## Comparing Young's modulus, longitudinal speed of sound and elastic constant C12 across crystals that contain aluminium

We calculated Young's modulus, longitudinal speed of sound and elastic constant C12 for 10 crystals that contain aluminium. The method was MACE-MPA-0 and the program was MACE. The results are collected in the table below. The mean atomic mass follows from the formula alone. No calculation of the crystal is needed for it.

| crystal | structure | Young's modulus (GPa) | mean atomic mass (u) | longitudinal speed of sound (km/s) | C12 (GPa) |
|---|---|---|---|---|---|
| InAlSb2 | P-4m2 | 52.91 | 96.33 | 3.9 | 21.2 |
| MgAl2Ga | I-4m2 | 52.24 | 37.00 | 4.9 | 48.4 |
| Al7NiPt2Ru4 | P4mm | 242.42 | 74.43 | 6.0 | 143.0 |
| Sr2AlO4 | I4/mmm | 133.38 | 38.03 | 6.0 | 66.0 |
| AlGaIn2N4 | P-42m | 163.51 | 47.80 | 6.0 | 108.1 |
| TiAlCo | I4mm | 139.91 | 44.59 | 6.2 | 103.1 |
| Cr6AlGa | Pm-3 | 281.99 | 51.09 | 6.9 | 87.4 |
| Ti2AlCuO6 | R3 | 198.71 | 28.23 | 7.9 | 176.5 |
| AlB3P4 | P-43m | 140.62 | 22.91 | 8.0 | 89.1 |
| NbAlN2 | R-3m | 383.93 | 36.98 | 8.6 | 194.4 |

Of all the crystals here, NbAlN2 has the highest elastic constant C12, with 194.4 GPa. The lowest elastic constant C12 is found for InAlSb2, with 21.2 GPa. The Young's modulus and the elastic constant C12 tend to move together. A crystal with a higher Young's modulus usually has a higher elastic constant C12 as well. Cr6AlGa and AlGaIn2N4 go against this tendency. Cr6AlGa has the higher Young's modulus of the two (281.99 GPa and 163.51 GPa), but its elastic constant C12 of 87.4 GPa is lower than that of AlGaIn2N4, which is 108.1 GPa.